This exercise uses calculated data for 15 films that contain tungsten. The table gives work function and density of states near the Fermi level, obtained with PBE in SIESTA. All crystal structures had been optimized with PBEsol before the calculations.

| crystal | crystal structure | film | work function (eV) | DOS within 0.2 eV of the Fermi level (states/eV per atom) |
|---|---|---|---|---|
| ZrWN2(11-20) | P-6m2 | 7.3 Å | 2.5 | 0.3 |
| IrWO5(010) | Amm2 | 5.9 Å | 5.2 | 0.4 |
| W3Si5Ge(010) | Cm | 4.6 Å | 4.4 | 0.4 |
| WP2(110) | C2/m | 11.6 Å | 4.9 | 0.5 |
| WMoSi4(010) | Cmmm | 7.8 Å | 4.3 | 0.5 |
| WN(11-20) | WC type | 8.5 Å | 4.2 | 0.5 |
| W2MoN3(11-20) | P-6m2 | 8.5 Å | 4.2 | 0.5 |
| Ti3Nb2W5C10(11-20) | – | 8 Å, Nb at the surface | 4.1 | 0.6 |
| WSiGe(110) | I4mm | 9.2 Å | 4.2 | 0.6 |
| TaWO4(100) | Cmmm | 7.0 Å | 4.8 | 0.7 |
| TaWMo(110) | I4mm | 11.2 Å | 4.2 | 0.7 |
| WMo3(010) | Immm | 6.7 Å | 4.4 | 1.0 |
| FeCo2WP2(100) | Pmn2_1 | 3.6 Å | 4.5 | 1.0 |
| WMo6(11-20) | R-3 | 5.9 Å | 3.9 | 1.0 |
| NbW4(010) | Fmmm | 4.5 Å | 4.2 | 1.0 |

Plotting the work function against the density of states near the Fermi level would give a scattered picture. In this table the two show no clear connection. Look at the column for the work function. Its largest entry, 5.2 eV, is that of IrWO5(010). Its smallest entry, 2.5 eV, is that of ZrWN2(11-20).